Calculated gap between filled and empty levels and maximum atomic spin moment of point defects in crystals that contain aluminium

Here 7 point defects in crystals that contain aluminium are compared by their gap between filled and empty levels and maximum atomic spin moment, each value calculated with r2SCAN+rVV10 as implemented in VASP. Structural relaxation was not part of these runs: it had been done before with PBE+D3(BJ).

\begin{tabular}{lrrrr}
\hline
crystal & crystal structure & defect & gap between filled and empty levels (eV) & max. spin moment of an atom (μB) \\
\hline
CrAlCl2O2 & Pmm2 & 25\% N & 0.139 & 2.64 \\
AlBPN & P-6m2 & C-doped, cell of 48 atoms & 0.630 & 0.33 \\
AlBN2 & Cm & Hg-doped, cell of 36 atoms & 0.183 & 0.25 \\
AlPSe2S2 & P-4 & P vacancy, cell of 23 atoms & 0.000 & 0.13 \\
AlPS4 & P222 & P vacancy (site 2 of 2), cell of 23 atoms & 0.093 & 0.12 \\
AlCl3 & C2/m & Cl vacancy (site 2 of 2), +2.4\% biaxial strain in the (001) plane, cell of 31 atoms & 1.533 & 0.09 \\
Al4TeSeS2 & P3m1 & I-doped, +1.5\% biaxial strain in the (0001) plane, cell of 32 atoms & 0.348 & 0.06 \\
\hline
\end{tabular}

Plotted against each other, gap between filled and empty levels and maximum atomic spin moment would show no clear trend in this table. The 3 crystals that contain sulfur have a mean gap between filled and empty levels of 0.147 eV. The others average 0.621 eV.